## Crystals of space group I4_1/amd, calculated basal-plane Drude plasma energy, elastic constant C13 and elastic constant C33

The table lists the basal-plane Drude plasma energy, elastic constant C13 and elastic constant C33 of 6 crystals of space group I4_1/amd, calculated with PBEsol in VASP.

| crystal | basal-plane Drude plasma energy (eV) | C13 (GPa) | C33 (GPa) |
|---|---|---|---|
| LiAg | 6.3 | 50 | 82.05 |
| LaSi2 | 5.3 | 76 | 138.79 |
| AlAg | 8.3 | 76 | 162.83 |
| SrSi2 | 3.9 | 30 | 168.22 |
| CaSi2 | 4.4 | 42 | 185.15 |
| Si | 10.6 | 71 | 191.91 |

Crystals with a higher basal-plane Drude plasma energy mostly have a higher elastic constant C13 as well. Si and LaSi2 go against this. Si has the higher basal-plane Drude plasma energy (10.6 eV against 5.3 eV), yet its elastic constant C13 is lower: 71 GPa against 76 GPa. Of all entries, Si has the highest basal-plane Drude plasma energy and SrSi2 the lowest: 10.6 eV and 3.9 eV.